Surface energy, minimum direct gap and ionisation energy of films that contain titanium

The table lists surface energy, minimum direct gap and ionisation energy for 14 films that contain titanium, all calculated with LDA in VASP.

```
crystal,crystal structure,film,surface energy (J/m²),minimum direct gap (eV),ionisation energy (eV)
Ti2Ni2SiGe(100),Pmn2_1,3.6 Å,2.384,0.2,4.7
Ti3O5(001),Cmcm,4.9 Å,1.252,0.8,5.0
TiO2(001),P4_2/mnm,4.4 Å,2.348,1.4,5.6
Sc2TiSiO7(010),Cm,4.3 Å,1.597,3.3,5.6
Sr2TiSnO6(100),I4/m,5.5 Å,1.181,3.2,5.8
MgTi2O5(001),Cmcm,9.9 Å,1.549,2.6,6.4
Cs2TiIBrCl4(100),I4mm,7.4 Å,0.153,1.5,6.5
Sr2HfTiO6(100),I4/m,8.3 Å,1.416,3.0,6.5
TiSnO4(100),I-4m2,5.7 Å,0.939,2.3,6.7
ZrTi3O8(010),Cmmm,9.8 Å,1.081,1.6,7.3
TiZnMoO6(010),Cm,5.5 Å,0.825,2.2,7.5
ZrTiO4(010),Pc,14.8 Å,1.331,2.7,7.5
TiSiO4(010),Cmmm,9.4 Å,1.525,0.5,7.7
HfTiO4(100),P-42_1m,9.3 Å,1.307,3.0,7.9
```

The largest minimum direct gap in the table is that of Sc2TiSiO7(010) (3.3 eV), the smallest that of Ti2Ni2SiGe(100) (0.2 eV). The minimum direct gap does not follow the ionisation energy in any obvious way across these crystals.